Band gap and mean nearest-neighbour distance of crystals of space group P31m

This file holds band gap and mean nearest-neighbour distance for 13 crystals of space group P31m. The values come from PBEsol calculations run in the unnamed code. The mean atomic mass is given by the formula of each crystal. It is not a result of the calculations.

```
crystal        band gap (eV)  mean atomic mass (u)  mean nearest-neighbour distance (Å)
B6AsN5                   3.5                 17.48                               1.6235
Sc3Al3Ga5BN12            2.3                 30.97                               1.8726
Al5InN6                  3.0                 27.81                               1.9083
AlGa5N6                  2.2                 38.30                               1.9229
Al2GaIn3N6               0.8                 46.02                               1.9601
Cu6I3BrF2                0.0                 73.32                               2.2651
Al5InP6                  1.7                 36.30                               2.3780
Al5InAs6                 1.5                 58.27                               2.4664
Fe3Co3NiPd2              0.0                 68.43                               2.4897
Zn2CdSn3Se3S3            0.5                 77.70                               2.5085
Cd6Se5S                  0.6                 91.78                               2.5869
Al5InSb6                 0.8                 81.69                               2.6744
ZnCd5Te6                 0.7                116.09                               2.7339
```

Mean band gap: 2.4 eV for the 5 crystals that contain nitrogen, 0.7 eV for the others. Crystals with a larger band gap mostly have a lower mean atomic mass. There are exceptions. ZnCd5Te6 is an exception. Its band gap is larger than that of Cu6I3BrF2 (0.7 eV against 0.0 eV). Yet its mean atomic mass is higher: 116.09 u against 73.32 u.